Calculated mean nearest-neighbour distance, density of states near the Fermi level, surface energy and work function of films with (11-20) faces

Calculated values (PBE, GPAW) of the mean nearest-neighbour distance, density of states near the Fermi level, surface energy and work function are listed for 16 films with (11-20) faces.

| crystal | crystal structure | film | mean nearest-neighbour distance (Å) | DOS within 0.2 eV of the Fermi level (states/eV per atom) | surface energy (J/m²) | work function (eV) |
|---|---|---|---|---|---|---|
| YTe(11-20) | NiAs type | 4.2 Å | 3.013 | 0.792 | 0.485 | 3.582 |
| YGa2(11-20) | P6/mmm | 8.5 Å | 2.729 | 0.779 | 1.182 | 4.285 |
| IrRu(11-20) | WC type | 9.6 Å | 2.609 | 1.414 | 3.239 | 4.729 |
| TaCu(11-20) | WC type | 8.4 Å | 2.607 | 0.962 | 1.970 | 3.803 |
| Rh2Ir(11-20) | CdI2 type | 4.1 Å | 2.557 | 2.073 | 2.514 | 4.594 |
| MnNiGe(11-20) | P6_3/mmc | 4.1 Å | 2.517 | 0.840 | 1.369 | 4.575 |
| TiTaSi2(11-20) | R-3m | 7.2 Å | 2.516 | 0.784 | 1.802 | 4.523 |
| BaAl2P2(11-20) | P6_3/mmc | 6.0 Å | 2.508 | 0.167 | 0.696 | 3.302 |
| AlCu(11-20) | WC type | 5.6 Å | 2.482 | 0.427 | 1.115 | 4.026 |
| TiNiSi4(11-20) | R-3m | 7.3 Å | 2.349 | 0.488 | 1.400 | 4.540 |
| TaNbC2(11-20) | R-3m | 7.9 Å | 2.154 | 0.494 | 3.233 | 3.905 |
| WMoC(11-20) | R3m | 7.5 Å | 2.061 | 0.737 | 3.249 | 4.127 |
| TiWC(11-20) | P3m1 | 4.5 Å | 2.048 | 0.784 | 3.181 | 3.635 |
| SiGe4C3(11-20) | P3m1 | 5.0 Å | 1.906 | 0.271 | 0.772 | 4.497 |
| MgB2(11-20) | P6/mmm | 6.2 Å | 1.898 | 0.315 | 2.331 | 4.300 |
| MoSiC2(11-20) | R3m | 7.8 Å | 1.895 | 0.471 | 1.817 | 4.577 |

Mean nearest-neighbour distance: maximum 3.013 Å (YTe(11-20)), minimum 1.895 Å (MoSiC2(11-20)). The density of states near the Fermi level tends to be higher where the mean nearest-neighbour distance is larger. BaAl2P2(11-20) and TiWC(11-20) go against this. BaAl2P2(11-20) has the larger mean nearest-neighbour distance (2.508 Å against 2.048 Å), yet its density of states near the Fermi level is lower: 0.167 states/eV per atom against 0.784 states/eV per atom.